Distance to the site's neighbours and density of states near the Fermi level for a set of point defects in crystals that contain indium

Listed below are 8 point defects in crystals that contain indium with their distance to the site's neighbours and density of states near the Fermi level. The values were calculated in VASP 6.6.1 at the PBE level.

<table>
<tr><th>crystal</th><th>crystal structure</th><th>defect</th><th>mean distance to neighbours (Å)</th><th>DOS within 0.4 eV of the Fermi level (states/eV per atom)</th></tr>
<tr><td>In2FeS4</td><td>spinel</td><td>25% Co</td><td>2.3793</td><td>0.51</td></tr>
<tr><td>BaIn4Si3</td><td>P4/mmm</td><td>16.7% Ge</td><td>3.0044</td><td>0.48</td></tr>
<tr><td>In2Ag</td><td>I4/mcm</td><td>6.25% Cd</td><td>3.4047</td><td>0.39</td></tr>
<tr><td>InAg6Sn</td><td>P4/mmm</td><td>As-doped, cell of 32 atoms</td><td>2.9800</td><td>0.29</td></tr>
<tr><td>AlInTe2S</td><td>–</td><td>12.5% I, sheet</td><td>3.1486</td><td>0.26</td></tr>
<tr><td>GaInSbAs</td><td>P3m1</td><td>11.1% Sn</td><td>2.7347</td><td>0.16</td></tr>
<tr><td>GaIn2SbAs2</td><td>P3m1</td><td>Mg-doped, cell of 24 atoms</td><td>2.6558</td><td>0.13</td></tr>
<tr><td>InN</td><td>rock salt</td><td>6.25% O</td><td>2.4077</td><td>0.05</td></tr>
</table>

Sorting the crystals by density of states near the Fermi level did not bring the distances to the site's neighbours into any clear order.